This table holds lattice parameter a and density for 14 crystals of the CsCl type. The values come from revPBE+D3(BJ) calculations in VASP 6.6.1. The column for mean atomic mass is derived from the formula alone.

| crystal | a (Å) | mean atomic mass (u) | density (g/cm³) |
|---|---|---|---|
| SiO | 2.78 | 22 | 3.4 |
| NaCl | 3.44 | 29 | 2.4 |
| TiAl | 3.12 | 37 | 4.1 |
| AlFe | 2.83 | 41 | 6.1 |
| AlNi | 2.84 | 43 | 6.2 |
| AlRu | 2.96 | 64 | 8.2 |
| WS | 2.96 | 108 | 13.8 |
| HgO | 3.00 | 108 | 13.3 |
| PbS | 3.58 | 120 | 8.6 |
| HoSe | 3.55 | 122 | 9.1 |
| SnTe | 3.77 | 123 | 7.7 |
| TlBr | 4.10 | 142 | 6.8 |
| PbSe | 3.71 | 143 | 9.3 |
| PbTe | 3.91 | 167 | 9.3 |

Crystals with a larger lattice parameter a mostly have a higher mean atomic mass. Compare NaCl and AlRu: the lattice parameter a is 3.44 Å against 2.96 Å, the mean atomic mass 29 u against 64 u, so NaCl combines a larger lattice parameter a with a mean atomic mass that is lower. Likewise, TiAl has a larger lattice parameter a than WS (3.12 Å against 2.96 Å), while its mean atomic mass is lower: 37 u against 108 u.